### Crystals that contain oxygen, minimum direct gap, volume per atom and minimum optical phonon frequency

The table gives minimum direct gap, volume per atom and minimum optical phonon frequency for 6 crystals that contain oxygen, calculated with r2SCAN+rVV10 in the unnamed code.

```
crystal,minimum direct gap (eV),volume per atom (Å³),min. optical phonon at Γ (cm⁻¹)
Ge3PbO8 (Cmmm),1.1,10.3,96.4
Ca2ZrGeO6 (Amm2),4.1,12.7,75.7
ZnCdO2 (P3m1),0.4,13.8,62.0
Nb2O5 (Pmmn),3.4,13.9,37.5
PbAs2Te2O2 (R-3m),0.8,21.1,-170.2
NbI2O (C2),1.1,27.1,54.6
```

Broadly, volume per atom falls as minimum optical phonon frequency rises. NbI2O and Nb2O5 go against this tendency. The minimum optical phonon frequency of NbI2O is 54.6 cm⁻¹ and that of Nb2O5 is 37.5 cm⁻¹, but the volume per atom of NbI2O, 27.1 Å³, is larger than that of Nb2O5, 13.9 Å³. NbI2O has the largest volume per atom in the table, 27.1 Å³. The smallest belongs to Ge3PbO8, with 10.3 Å³.

A negative frequency in the table stands for an imaginary mode, which means the structure is unstable as given.